### A table of minimum direct gap, effective electron mass and mean nearest-neighbour distance for sheets that contain sulfur

We calculated the minimum direct gap, effective electron mass and mean nearest-neighbour distance of 8 sheets that contain sulfur using optB88-vdW as implemented in CP2K 2026.2. The table below collects the values.

| crystal | form | minimum direct gap (eV) | electron mass (mₑ) | mean nearest-neighbour distance (Å) |
|---|---|---|---|---|
| Sb2S3 | 3 layers | 0.4 | 0.15 | 2.7656 |
| HfSeS | 2 layers | 0.8 | 0.33 | 2.5875 |
| Zr2PtSnS8 | 2 layers | 1.1 | 0.60 | 2.4800 |
| Ge5Sn3Se5S3 | single layer | 1.3 | 0.38 | 2.5938 |
| W2Se3S | single layer | 1.6 | 0.37 | 2.4920 |
| Hf2SnS6 | single layer | 1.6 | 0.54 | 2.5319 |
| WMoS4 | single layer | 1.7 | 0.41 | 2.4181 |
| Al2SeS | single layer | 2.8 | 0.55 | 2.4003 |

Crystals with a larger effective electron mass mostly had a smaller mean nearest-neighbour distance. The tendency did not hold for Zr2PtSnS8 and WMoS4. Although Zr2PtSnS8 had the larger effective electron mass, 0.60 mₑ against 0.41 mₑ, its mean nearest-neighbour distance was larger (2.4800 Å against 2.4181 Å). The largest effective electron mass belonged to Zr2PtSnS8 (0.60 mₑ), the smallest to Sb2S3 (0.15 mₑ).